This section collects band gap, ionisation energy and electron affinity for 10 films with (110) faces. All values are my own PBE results from PySCF 2.15.1. The geometries come from a prior relaxation with PBEsol.

```
crystal	crystal structure	film	band gap (eV)	ionisation energy (eV)	electron affinity (eV)
SnS2(110)	I-42d	8.1 Å	1.6	6.522	4.9
ZnS(110)	zinc blende	15.2 Å	2.4	6.038	3.7
CdSe(110)	zinc blende	12.9 Å	1.3	5.598	4.3
InN(110)	–	11 Å, In at the surface	0.5	5.255	4.8
InP(110)	zinc blende	12.5 Å	1.1	5.197	4.1
Sb4Te3Se3(110)	P-1	14.0 Å	0.4	4.895	4.5
InAs(110)	zinc blende	10.7 Å	0.7	4.727	4.0
PbSe(110)	rock salt	8.7 Å	1.1	4.660	3.6
GaSb(110)	zinc blende	8.6 Å	0.5	4.432	3.9
In2BiP(110)	–	8 Å, Bi at the surface	0.2	3.508	3.3
```

The band gap is largest for ZnS(110) and smallest for In2BiP(110). I see a general tendency for band gap and ionisation energy to increase together. PbSe(110) goes against this. Its band gap is larger than that of InN(110) (1.1 eV against 0.5 eV), yet its ionisation energy is lower (4.660 eV against 5.255 eV). I find a mean band gap of 0.6 eV for the 4 crystals that contain indium and of 1.2 eV for the remainder.